### Crystals of space group Pm that contain nitrogen: lattice parameter b, band gap and mean nearest-neighbour distance

I ran PBE calculations in VASP for 9 crystals of space group Pm that contain nitrogen. The table gives their lattice parameter b, band gap and mean nearest-neighbour distance. The mean atomic mass column comes straight from the formula, not from any calculation.

```
crystal      b (Å)  mean atomic mass (u)  band gap (eV)  mean nearest-neighbour distance (Å)
Sn2CN4       3.304                  43.6            0.1                               1.7782
V3In3N8      3.339                  43.5            1.3                               1.8813
Ga3SbN4      3.240                  48.4            0.0                               1.9860
Al3GaIn4N8   3.349                  45.1            0.7                               1.9872
Hf5GeN8      3.502                  76.9            1.3                               2.0063
AlGaIn2AsN3  3.536                  55.4            0.0                               2.0593
AlGaAsN      3.587                  46.4            0.0                               2.1066
Sc5Al3N8     3.090                  26.1            0.5                               2.1381
Ga4As2PN     3.820                  59.2            0.0                               2.2150
```

The lattice parameter b ranges from 3.090 Å for Sc5Al3N8 to 3.820 Å for Ga4As2PN. Crystals with a larger lattice parameter b mostly have a higher mean atomic mass as well. It is a tendency, not a strict rule. V3In3N8 is one case that doesn't fit. Its lattice parameter b of 3.339 Å is larger than the 3.240 Å of Ga3SbN4. Its mean atomic mass of 43.5 u is lower than the 48.4 u of Ga3SbN4.